The table that follows gathers 11 films with (010) faces together with their work function and density of states near the Fermi level. The values are not measured but calculated, with r2SCAN as implemented in VASP. The geometries come from an earlier relaxation with PBEsol.

| crystal | crystal structure | film | work function (eV) | DOS within 0.2 eV of the Fermi level (states/eV per atom) |
|---|---|---|---|---|
| HfTiN2(010) | C2/m | 4.6 Å | 3.25 | 0.614 |
| Ca2In(010) | Pnma | 8.0 Å | 3.26 | 0.883 |
| Zr2HfTiN2(010) | Amm2 | 3.8 Å | 3.48 | 0.880 |
| TiNbGe2(010) | Cmmm | 4.7 Å | 3.76 | 0.602 |
| ZrTaN2(010) | C2/m | 7.6 Å | 3.91 | 0.497 |
| TiGe2(010) | Immm | 5.3 Å | 4.28 | 0.589 |
| NiCu5(010) | C2/m | 7.5 Å | 4.36 | 0.440 |
| PdSi(010) | Pnma | 8.6 Å | 4.76 | 0.391 |
| NiIrGe2(010) | P2_1/m | 3.6 Å | 4.79 | 0.613 |
| NiSi(010) | Pmmn | 8.2 Å | 4.92 | 0.268 |
| MgCu2O3(010) | Pmmn | 18.7 Å | 5.53 | 0.441 |

The density of states near the Fermi level ranges from 0.268 states/eV per atom for NiSi(010) to 0.883 states/eV per atom for Ca2In(010). A higher density of states near the Fermi level goes, in most cases, with a smaller work function. Consider NiIrGe2(010) and ZrTaN2(010). The density of states near the Fermi level is 0.613 states/eV per atom for NiIrGe2(010) and 0.497 states/eV per atom for ZrTaN2(010), so NiIrGe2(010) has the higher density of states near the Fermi level. Its work function, however, is larger: 4.79 eV, as against 3.91 eV. A further exception concerns MgCu2O3(010) and PdSi(010): MgCu2O3(010) has the higher density of states near the Fermi level (0.441 states/eV per atom against 0.391 states/eV per atom), yet its work function of 5.53 eV is larger than the 4.76 eV of PdSi(010). If I take only the 3 crystals that contain nickel, the mean density of states near the Fermi level comes to 0.440 states/eV per atom. The remaining crystals give a mean of 0.612 states/eV per atom.